Calculated with PBE in Quantum ESPRESSO: volume per atom, density and band gap of 9 crystals of space group Pm that contain oxygen.

```
crystal	volume per atom (Å³)	density (g/cm³)	band gap (eV)
TiSiSn2O8	10.9	5.58	1.54
BaSr3Zr4O12	14.4	5.52	3.57
BaSrZrTiO6	13.8	5.55	2.34
Cu2H2SO	11.7	4.21	0.00
TaNbV2O8	11.3	6.19	0.00
Ba3SrZr4O12	14.9	5.88	3.34
CsNaH2O2	19.8	2.65	2.47
RbNaH2O2	17.2	2.29	2.53
HfTiV2O8	17.3	3.65	0.00
```

Of all entries, TaNbV2O8 shows the highest density (6.19 g/cm³) and RbNaH2O2 the lowest (2.29 g/cm³). Mostly, the volume per atom is smaller in crystals whose density is higher. Ba3SrZr4O12 and Cu2H2SO go against this. Ba3SrZr4O12 has the higher density (5.88 g/cm³ against 4.21 g/cm³), yet its volume per atom is larger: 14.9 Å³ against 11.7 Å³. Despite more room per atom, Ba3SrZr4O12 is the denser one. Its atoms are heavier on average, 53 u compared with 30 u in Cu2H2SO, and since density is mean atomic mass divided by volume per atom, that settles it. Split the table into the 3 crystals that contain hydrogen and the rest. The mean density is 3.05 g/cm³ in the first group and 5.39 g/cm³ in the second.